For 10 crystals that contain carbon, the Fermi velocity and mean nearest-neighbour distance were computed with optB88-vdW. The program used was CP2K. The table summarises the results.

```
crystal  structure  mean Fermi velocity (×10⁵ m/s)  mean nearest-neighbour distance (Å)
HfNbSiC        R3m                            3.25                               2.3653
RuWC           R3m                            3.31                               2.1309
NbC        WC type                            3.60                               2.2873
ZrMoC2        R-3m                            4.86                               2.2401
NbWC           R3m                            4.91                               2.1462
WMoC           R3m                            5.54                               2.1303
HfWCN       P4/mmm                            6.20                               2.1869
HfWC2        P-6m2                            6.96                               2.1474
Nb2CN       P4/mmm                            7.47                               2.2373
TaNbC2      P4/mmm                            8.40                               2.2382
```

Of the crystals in the table, TaNbC2 has the highest Fermi velocity, 8.40 ×10⁵ m/s, and HfNbSiC has the lowest, 3.25 ×10⁵ m/s. If we compare mean nearest-neighbour distance and Fermi velocity, no consistent pattern emerges in this set. A similar mean nearest-neighbour distance does not imply a similar Fermi velocity, as RuWC (2.1309 Å, 3.31 ×10⁵ m/s) and WMoC (2.1303 Å, 5.54 ×10⁵ m/s) show.